**Computed maximum zone-centre phonon frequency without LO shift, minimum optical phonon frequency and volume per atom across crystals of space group P4/mmm**

Using Quantum ESPRESSO 7.5 with PBEsol, the maximum zone-centre phonon frequency without LO shift, minimum optical phonon frequency and volume per atom were calculated for 10 crystals of space group P4/mmm, and the table below gives the values.

| crystal | max. phonon at Γ, no LO shift (cm⁻¹) | min. optical phonon at Γ (cm⁻¹) | volume per atom (Å³) |
|---|---|---|---|
| NbCrN2 | 541.91 | 55 | 9.66 |
| NbMoN2 | 449.34 | -346 | 10.17 |
| Sc3AlN4 | 742.67 | 79 | 10.55 |
| VPt | 229.78 | 175 | 13.74 |
| PtRu | 212.52 | 164 | 14.10 |
| Ti2GaCu | 256.16 | 138 | 14.38 |
| Al5Ni | 314.96 | 76 | 14.69 |
| NbRu2Mo | 208.52 | 116 | 14.84 |
| Cs2SrV4O12 | 990.03 | 19 | 18.28 |
| SrLi4Se2I2 | 412.34 | 23 | 27.41 |

The minimum optical phonon frequency spans from -346 cm⁻¹ for NbMoN2 up to 175 cm⁻¹ for VPt. On the whole, a higher maximum zone-centre phonon frequency without LO shift goes with a lower minimum optical phonon frequency in this table. Against this trend, Sc3AlN4 has a higher maximum zone-centre phonon frequency without LO shift than SrLi4Se2I2 (742.67 cm⁻¹ and 412.34 cm⁻¹), but a minimum optical phonon frequency that is higher, 79 cm⁻¹ as opposed to 23 cm⁻¹. Averaged over the 3 crystals that contain nitrogen, the minimum optical phonon frequency is -71 cm⁻¹. For the remaining crystals the mean is 102 cm⁻¹. In the table, negative phonon frequencies stand for imaginary frequencies, which indicate that the structure is not stable in this form.